## Computed effective electron mass, effective hole mass and band gap of crystals of space group Pm-3m

Using WC in FLEUR, we computed the effective electron mass, effective hole mass and band gap of 7 crystals of space group Pm-3m. The table summarizes these results. Structural relaxation preceded these calculations and used r2SCAN.

```
crystal,electron mass (mₑ),hole mass (mₑ),band gap (eV)
Sr3AsBr3,0.39,0.36,1.474
Rb3BrO,0.31,0.94,0.467
K3TeF,0.27,0.67,2.408
K3BrO,0.35,1.26,0.969
Li3BrO,0.40,0.99,4.329
K3SF,0.33,0.98,2.423
K3SeF,0.29,0.82,2.258
```

Knowing the effective electron mass of a crystal here does not indicate its band gap in any clear way. Along the series K3SF 2.423 eV, K3SeF 2.258 eV, K3TeF 2.408 eV, one element moves down its group. The band gap does not change in one direction throughout. The band gap reaches its maximum of 4.329 eV for Li3BrO. Its minimum, 0.467 eV, belongs to Rb3BrO.